Results for lattice parameter a, density and formation energy of crystals of the CsCl type

The following table gives the calculated lattice parameter a, density and formation energy of 10 crystals of the CsCl type. The calculations were carried out with revTPSS in VASP.

```
crystal	a (Å)	density (g/cm³)	formation energy (eV/atom)
TiRu	3.06	8.64	-0.7738
HfOs	3.22	18.33	-0.7039
VRu	2.98	9.55	-0.2355
TaMo	3.20	13.97	-0.1874
ZnCu	2.89	8.89	-0.1126
ZnAu	3.12	14.41	-0.2324
RuSi	2.91	8.68	-0.7815
WMo	3.15	14.83	-0.0131
FeNi	2.81	8.56	0.0903
AgSn	3.48	8.90	0.0182
```

Crystals with a higher density tend to have a larger lattice parameter a as well. Comparison of ZnAu with AgSn shows a departure from this pattern. The density of ZnAu is higher (14.41 g/cm³ compared with 8.90 g/cm³), whereas its lattice parameter a is smaller (3.12 Å compared with 3.48 Å). A mean density of 8.96 g/cm³ is obtained for the 3 crystals that contain ruthenium, as compared with 12.56 g/cm³ for the others.